Here we compare 10 point defects in crystals that contain oxygen by their change in volume per atom and maximum atomic spin moment. Every value comes from a PBE calculation in VASP.

```
crystal    crystal structure                                            defect  change in volume (%)  max. spin moment of an atom (μB)
GaFeO3                   R32                        Cd-doped, cell of 40 atoms                   0.5                             3.919
NiO                rock salt                        Cr-doped, cell of 32 atoms                   0.8                             2.873
ScBO3                   R-3c                                           16.7% N                   2.4                             0.531
ZrO2                P4_2/nmc                                           12.5% N                   1.7                             0.513
GaAgO2              P6_3/mmc                                             25% N                   0.3                             0.512
MgZnO2                  R-3m  25% Au, −1.5% biaxial strain in the (0001) plane                   5.1                             0.472
WMoO6                   P4mm                                           8.33% N                   0.4                             0.414
Ba2MgReO6              Fm-3m                                           8.33% N                   0.6                             0.407
ZnGa2O4               spinel                                           12.5% N                   0.7                             0.407
Zr3N2O3               Cmc2_1                                           12.5% C                   0.6                             0.292
```

Between Zr3N2O3 with 12.5% C, at 0.292 μB, and Cd-doped GaFeO3, at 3.919 μB, lie the maximum atomic spin moments of all the other crystals. In these crystals, the change in volume per atom does not follow the maximum atomic spin moment in any clear way.